## Substitution energy and gap between filled and empty levels of zirconium-doped crystals

We calculated the substitution energy and gap between filled and empty levels of 6 zirconium-doped crystals with PBE+D3(BJ), running the calculations in GPAW 26.7.0. The table gathers the results.

```
crystal   crystal structure                                                                defect  substitution energy (eV)  gap between filled and empty levels (eV)
HfS2              CdI2 type                                            Zr-doped, cell of 27 atoms                      0.04                                     0.822
Hf3SeS5                P3m1                                            Zr-doped, cell of 36 atoms                      0.03                                     0.418
Hf5Se4S6               P3m1                                            Zr-doped, cell of 45 atoms                      0.03                                     0.088
HfSeS                 P-3m1                                            Zr-doped, cell of 36 atoms                     -0.03                                     0.080
HfSe2             CdI2 type  Zr-doped, −1.5% biaxial strain in the (0001) plane, cell of 27 atoms                     -0.04                                     0.028
Bi3SbTe6                 Cm                                            Zr-doped, cell of 30 atoms                     -1.01                                     0.000
```

Scanning the substitution energy column, you will find the largest value for Zr-doped HfS2, at 0.04 eV, and the smallest for Zr-doped Bi3SbTe6, at -1.01 eV. As a rough rule, crystals with a larger gap between filled and empty levels also tend to have a higher substitution energy. Each defect is neutral, and its energy is for atoms exchanged with the pure elements.